**Table of effective hole mass and volume per atom for crystals that contain cadmium**

The table lists effective hole mass and volume per atom for 14 crystals that contain cadmium, all calculated with PBEsol in VASP.

| crystal | structure | hole mass (mₑ) | volume per atom (Å³) |
|---|---|---|---|
| Mg4Cd4Te7Se | P3m1 | 0.295 | 32.968 |
| AlCd2AgTe4 | I-42m | 0.226 | 32.039 |
| Zn3Cd3Te4Se2 | Pm | 0.142 | 28.930 |
| Cd3Pb9Te6Se4S2 | C2/m | 0.221 | 28.756 |
| Cd6TeSe4S | Cm | 0.166 | 28.561 |
| ZnCdBi4Se8 | C2 | 0.412 | 27.752 |
| Mg3CdSe3S | R3m | 0.467 | 25.694 |
| ZnCd7S8 | Cm | 0.325 | 24.059 |
| Mg3CdS4 | Cm | 0.609 | 23.076 |
| Mg3Zn3CdHg5S12 | P31m | 0.293 | 23.054 |
| Zn5CdSe3S3 | Cm | 0.319 | 21.692 |
| ZnCdSi2S6 | R3 | 0.638 | 18.442 |
| CdCN2 | I-42d | 1.724 | 16.750 |
| Cd2SiGeO6 | R-3 | 1.837 | 9.810 |

There is a general tendency for a larger effective hole mass to come with a smaller volume per atom. An exception is Mg4Cd4Te7Se against Cd6TeSe4S. Its effective hole mass is larger (0.295 mₑ against 0.166 mₑ), yet its volume per atom is larger (32.968 Å³ against 28.561 Å³). Although Mg4Cd4Te7Se and Mg3Zn3CdHg5S12 hardly differ in effective hole mass (0.295 mₑ versus 0.293 mₑ), their volume per atom values, 32.968 Å³ and 23.054 Å³, are clearly different.